Calculated electron affinity, ionisation energy and band gap of films that contain mercury

Each of the 7 films that contain mercury in the table was calculated with LDA in SIESTA, and the rows give the resulting electron affinity, ionisation energy and band gap. The geometries come from a prior relaxation with r2SCAN, a method other than the one used for the properties.

| crystal | crystal structure | film | electron affinity (eV) | ionisation energy (eV) | band gap (eV) |
|---|---|---|---|---|---|
| MgHgTe2(11-20) | R3m | 4.6 Å | 3.54 | 5.70 | 2.16 |
| Mg3HgSe2S2(11-20) | P3m1 | 8.3 Å | 3.93 | 6.11 | 2.18 |
| Zn2HgTe3(11-20) | P3m1 | 8.8 Å | 3.95 | 5.37 | 1.42 |
| CdHgSeS(11-20) | P3m1 | 4.2 Å | 4.02 | 6.06 | 2.03 |
| Zn2CdHg3Se3S3(10-10) | P31m | 6.2 Å | 4.03 | 5.94 | 1.91 |
| CdHg2Te3(11-20) | P3m1 | 6.9 Å | 4.10 | 5.25 | 1.15 |
| Cd5HgS6(010) | Cm | 12.6 Å | 4.64 | 5.92 | 1.28 |

In the band gap column, the top value is found for Mg3HgSe2S2(11-20) and the bottom value for CdHg2Te3(11-20), 2.18 eV and 1.15 eV respectively. In most pairs of crystals, the one with the larger electron affinity has the smaller band gap. The tendency does not hold for Mg3HgSe2S2(11-20) compared with MgHgTe2(11-20). With 3.93 eV its electron affinity is larger than the 3.54 eV of MgHgTe2(11-20), while its band gap of 2.18 eV is larger than 2.16 eV. Splitting the table into the 3 crystals that contain selenium and the rest gives mean band gap values of 2.04 eV and 1.50 eV. Mg3HgSe2S2(11-20) and Zn2HgTe3(11-20) have nearly the same electron affinity, 3.93 eV and 3.95 eV, but clearly different band gap: 2.18 eV against 1.42 eV.